Distance to the site's neighbours, change in volume per atom and density of states near the Fermi level of point defects in crystals that contain germanium from calculation

We calculated the distance to the site's neighbours, change in volume per atom and density of states near the Fermi level of 10 point defects in crystals that contain germanium using r2SCAN+rVV10 as implemented in VASP, and the results are collected in the following table.

```
crystal,crystal structure,defect,mean distance to neighbours (Å),change in volume (%),DOS within 0.4 eV of the Fermi level (states/eV per atom)
Ti5Ge3,P6_3/mcm,"Ta-doped, cell of 32 atoms",2.6786,0.5,0.66
HfGe,P-3m1,25% As,2.5149,0.1,0.65
Ni11Ge2Te4,P4mm,25% S,2.1889,-4.3,0.61
Ge2Sb2Te5,P-3m1,"B-doped, cell of 36 atoms",2.2046,-0.2,0.34
LaAl2Ge2,P-3m1,"Ba-doped, cell of 30 atoms",3.2103,1.5,0.32
In2GeTe4,R3m,25% Br,3.2410,3.1,0.30
GeSe2,CdI2 type,25% P,2.3930,-4.9,0.27
Sc2GeTe4,R3m,6.25% P,2.4499,-2.6,0.22
WMoSi3Ge,P4mm,"Sn-doped, cell of 24 atoms",2.7403,2.9,0.13
Si2GeC,P3m1,"B-doped, cell of 32 atoms",2.0539,0.9,0.10
```

Across the table, the change in volume per atom generally follows the distance to the site's neighbours: where the distance to the site's neighbours is larger, the change in volume per atom is usually larger too. Not all pairs follow the trend. For Sc2GeTe4 with 6.25% P, the distance to the site's neighbours is larger than for B-doped Si2GeC (2.4499 Å against 2.0539 Å), while the change in volume per atom of Sc2GeTe4 with 6.25% P (-2.6 %) is smaller than that of B-doped Si2GeC (0.9 %). While the distance to the site's neighbours hardly differs between Ni11Ge2Te4 with 25% S (2.1889 Å) and B-doped Ge2Sb2Te5 (2.2046 Å), the change in volume per atom does, being -4.3 % for the former and -0.2 % for the latter. Among the crystals in the table, In2GeTe4 with 25% Br has the largest change in volume per atom (3.1 %), whereas GeSe2 with 25% P has the smallest (-4.9 %).